UPET calculations at the PET-MAD-S 1.6 level gave the volumes per atom of the 10 crystals that contain sodium listed here. No calculation enters the mean atomic mass, which follows from the formula.

| crystal | mean atomic mass (u) | volume per atom (Å³) |
|---|---|---|
| NaAlH4 (I4_1/a) | 9.0 | 11.4 |
| NaHO (P2_1/m) | 13.3 | 10.1 |
| Na2SO4 (Cmcm) | 20.3 | 12.3 |
| Na3V6N11 (P4bm) | 26.4 | 14.2 |
| RbNa3F4 (Cmmm) | 28.8 | 14.9 |
| Na4SrCS (P-6m2) | 32.0 | 23.3 |
| NaBiF6 (R-3) | 43.2 | 15.5 |
| Na2AuP (Cmcm) | 68.5 | 21.5 |
| Na2AgAuTeSe (Pmm2) | 92.9 | 23.8 |
| NaYAg5Ir5 (Cmm2) | 134.4 | 18.7 |

Crystals with a larger volume per atom mostly have a higher mean atomic mass. Compare Na4SrCS and NaYAg5Ir5: the volume per atom is 23.3 Å³ against 18.7 Å³, the mean atomic mass 32.0 u against 134.4 u, so Na4SrCS combines a larger volume per atom with a mean atomic mass that is lower. The volume per atom ranges from 10.1 Å³ for NaHO to 23.8 Å³ for Na2AgAuTeSe.